The values of change in volume per atom and distance to the site's neighbours shown here for 12 point defects in crystals that contain copper were obtained from calculations with PBEsol, run in the unnamed plane-wave code.

| crystal | crystal structure | defect | change in volume (%) | mean distance to neighbours (Å) |
|---|---|---|---|---|
| MnCuSb | half-Heusler | Sn-doped, cell of 24 atoms | −0.166 | 2.592 |
| GaCuHg2S4 | I-4 | Al-doped, cell of 32 atoms | −0.680 | 2.317 |
| ErYCu2 | Heusler | Li-doped, cell of 32 atoms | 1.068 | 3.036 |
| CuInS2 | I-42d | 10% Ga | −1.268 | 2.318 |
| In3CuP2Te2 | P-4m2 | Si-doped, cell of 32 atoms | 0.213 | 2.544 |
| CdCu2SnTe2Se2 | Fmm2 | Zn-doped, cell of 32 atoms | 1.463 | 2.561 |
| MgCu3Se2S2 | P3m1 | Ag-doped, cell of 32 atoms | −0.255 | 2.445 |
| GaCuSe2 | I-42d | 25% Pt | 1.739 | 2.442 |
| InCuSe2 | I-42d | Cl-doped, cell of 32 atoms | 1.059 | 2.680 |
| NaCu7O4 | C2/m | N-doped, cell of 24 atoms | −0.467 | 1.802 |
| ZnCu2GeS4 | Pmn2_1 | Si-doped, cell of 32 atoms | −0.850 | 2.160 |
| CuSbS2 | Pnma | In-doped, cell of 32 atoms | −0.203 | 2.528 |

Of all the entries, Li-doped ErYCu2 reaches the largest distance to the site's neighbours and N-doped NaCu7O4 the smallest, with 3.036 Å and 1.802 Å respectively. On the whole, change in volume per atom and distance to the site's neighbours rise together in this table: where the change in volume per atom is larger, the distance to the site's neighbours is mostly larger too. The tendency does not hold for GaCuSe2 with 25% Pt and Sn-doped MnCuSb. Although the change in volume per atom of GaCuSe2 with 25% Pt is larger (1.739 % compared with −0.166 %), its distance to the site's neighbours of 2.442 Å is smaller than the 2.592 Å of Sn-doped MnCuSb.